The density and minimum direct gap shown here for 7 crystals that contain arsenic were obtained by calculation, with LDA as the method and CP2K as the program.

```
crystal,structure,density (g/cm³),minimum direct gap (eV)
Al8AsP7,R3m,2.598,2.159
Mg3As2,Pn-3m,3.185,0.591
Al7SbAs6,I-4m2,3.898,1.238
MgSnAsP,I2_12_12_1,4.060,0.987
Ga4AsP3,P3m1,4.567,0.918
Ga4SbAsP2,Cm,5.033,0.237
AlIn2As3,I-4m2,5.182,0.283
```

The minimum direct gap and the density tend to run against each other. Where the minimum direct gap is larger, the density is mostly lower. One exception is MgSnAsP compared with Mg3As2. Although the minimum direct gap of MgSnAsP is larger, at 0.987 eV against 0.591 eV, its density of 4.060 g/cm³ is higher than the 3.185 g/cm³ of Mg3As2. The minimum direct gap spans from 0.237 eV for Ga4SbAsP2 up to 2.159 eV for Al8AsP7.